For 14 sheets that contain niobium, the work function and density of states near the Fermi level were calculated with PBE+D3(BJ) using the unnamed code, and the results are given below.

| crystal | form | work function (eV) | DOS within 0.2 eV of the Fermi level (states/eV per atom) |
|---|---|---|---|
| ScNb2InSe4S4 | single layer | 5.5 | 0.18 |
| NbSbS4 | 2 layers | 5.6 | 0.18 |
| NbWMo2S8 | single layer | 5.8 | 0.32 |
| NbSnSe2S2 | 2 layers | 5.4 | 0.40 |
| NbW2Se2S4 | 2 layers | 5.6 | 0.40 |
| NbSnS4 | 3 layers | 5.7 | 0.44 |
| NbWS4 | 4 layers | 6.0 | 0.48 |
| NbMoS4 | 3 layers | 6.1 | 0.50 |
| NbWSe4 | 3 layers | 5.4 | 0.51 |
| NbMoSe4 | single layer | 5.4 | 0.69 |
| NbO2 | 2 layers | 7.0 | 0.78 |
| NbSeS | single layer | 5.8 | 0.78 |
| NbCoTe2 | 2 layers | 4.4 | 0.80 |
| NbSe2 | 2 layers | 5.5 | 0.89 |

Of all entries, NbO2 has the largest work function, 7.0 eV, and NbCoTe2 the smallest, 4.4 eV. The data give no sign of a clear connection between work function and density of states near the Fermi level. With 5.5 eV and 5.4 eV, the work function of ScNb2InSe4S4 and NbWSe4 is almost equal. Their density of states near the Fermi level differs clearly, 0.18 states/eV per atom for ScNb2InSe4S4 and 0.51 states/eV per atom for NbWSe4.